This table gives calculated values of the elastic constant C12, volume per atom and elastic constant C11 for 13 crystals of space group P4/mmm. The calculations used MACE-MPA-0 and were carried out in MACE 0.3.16.

```
crystal     C12 (GPa)  volume per atom (Å³)  C11 (GPa)
Cs2AgSbI6          10                  45.8         40
BaCa2PbSe          12                  38.7         61
Y2PBr2Cl           31                  29.3        109
Sc6ZnInC2          50                  18.3        186
PrMn2Ge2C          73                  15.0        239
Ba3TiSn2O9         83                  14.1        251
Sr2Hf3PbO9         88                  14.3        327
Mn2Si5             92                  13.6        229
SrCaNb2O6          98                  13.4        354
Nb2AgRu           104                  17.0        235
Zr4Cu3Ir          107                  17.6        152
FeNiO2            140                  10.2        291
CoNiP2            143                  11.4        162
```

Crystals with a higher elastic constant C12 generally have a smaller volume per atom, although the relation is not strict. One deviation concerns Zr4Cu3Ir and Ba3TiSn2O9. The elastic constant C12 is higher for Zr4Cu3Ir, at 107 GPa against 83 GPa, but the volume per atom of Zr4Cu3Ir, 17.6 Å³, is larger than that of Ba3TiSn2O9, 14.1 Å³. In the comparison of Nb2AgRu with Sr2Hf3PbO9, the expected relation is again not observed: Nb2AgRu shows the higher elastic constant C12 (104 GPa versus 88 GPa), and yet its volume per atom of 17.0 Å³ is larger than the value of 14.3 Å³ for Sr2Hf3PbO9. A comparison of averages gives a mean volume per atom of 13.0 Å³ for the 4 crystals that contain oxygen, against 23.0 Å³ for all other entries.